### Defect formation energy and outward shift of the neighbours across point defects in crystals that contain tellurium, calculated values

For 11 point defects in crystals that contain tellurium I calculated the defect formation energy and outward shift of the neighbours with PET-OMat-S in UPET 0.3.1. The results are in the table that follows.

| crystal | crystal structure | defect | defect formation energy (eV) | mean outward shift of neighbours (Å) |
|---|---|---|---|---|
| Cd2TeSe | R3m | Se-on-Te antisite, cell of 28 atoms | -0.4 | -0.13 |
| Zn3TeSeS | P3m1 | Te-on-S antisite, cell of 24 atoms | 0.6 | 0.19 |
| Zr2TiTe6 | – | Ti-on-Zr antisite, sheet, cell of 27 atoms | 0.6 | -0.10 |
| Zn3HgTe4 | P3m1 | Hg-on-Zn antisite (site 1 of 3), cell of 32 atoms | 0.7 | 0.13 |
| SnSb2Te4 | – | Sn vacancy, sheet, cell of 27 atoms | 0.8 | -0.07 |
| Rb2TeCl6 | Fm-3m | Cl vacancy, cell of 35 atoms | 2.0 | -0.28 |
| Ga2TeSe | – | Ga vacancy (next to 1 Ga and 3 Te), sheet, cell of 35 atoms | 2.2 | 0.01 |
| ZnBeTeSe | Pmm2 | Te vacancy, cell of 31 atoms | 2.6 | -0.12 |
| Cd5Te3Se2 | Cm | Cd-on-Te antisite (site 3 of 3), cell of 30 atoms | 2.7 | -0.06 |
| MgZn2Te3 | P-4m2 | Te vacancy (site 1 of 4), cell of 23 atoms | 2.9 | -0.24 |
| Zr3Te2S | R32 | Te vacancy, cell of 23 atoms | 3.5 | -0.10 |

Knowing the defect formation energy of a crystal in this set tells me little about its outward shift of the neighbours. Of all entries, the Te vacancy in Zr3Te2S shows the highest defect formation energy (3.5 eV), while the Se-on-Te antisite in Cd2TeSe shows the lowest defect formation energy (-0.4 eV).

I treat the defects as neutral, with energies for exchanging atoms with the pure elements.